# Crystals of space group F-43m: Poisson's ratio, elastic constant C11, Young's modulus and elastic constant C12

Calculated with SevenNet-0 in SevenNet 0.13.0: Poisson's ratio, elastic constant C11, Young's modulus and elastic constant C12 for 11 crystals of space group F-43m.

| crystal | Poisson's ratio | C11 (GPa) | Young's modulus (GPa) | C12 (GPa) |
|---|---|---|---|---|
| MgZnGa4N4F4 | 0.4226 | 109.36 | 49 | 103 |
| LiYRhSb | 0.4067 | 121.55 | 62 | 105 |
| Sc2ZnN2F2 | 0.3873 | 135.29 | 72 | 93 |
| InCu4Pd | 0.4052 | 159.94 | 75 | 117 |
| MgZnIn4O8 | 0.3351 | 180.26 | 129 | 106 |
| Be4CdCu | 0.3755 | 187.12 | 101 | 110 |
| MgZnGa4O8 | 0.3242 | 209.75 | 170 | 136 |
| TaNbMn4 | 0.4400 | 232.92 | 71 | 180 |
| MgZnAl4O8 | 0.2892 | 254.36 | 229 | 144 |
| TaNbW4 | 0.3954 | 299.32 | 155 | 220 |
| TaW2Mo | 0.4279 | 328.72 | 119 | 248 |

The Poisson's ratio of TaNbMn4, 0.4400, is the highest in the table. That of MgZnAl4O8, 0.2892, is the lowest. On the whole, Poisson's ratio runs against Young's modulus: the higher the Young's modulus, the lower the Poisson's ratio, with exceptions. Compare TaW2Mo and Sc2ZnN2F2. TaW2Mo has a higher Young's modulus (119 GPa vs 72 GPa), but its Poisson's ratio is higher: 0.4279 vs 0.3873. Series with one element going down its group: MgZnAl4O8 0.2892, MgZnGa4O8 0.3242, MgZnIn4O8 0.3351. Poisson's ratio rises at each step.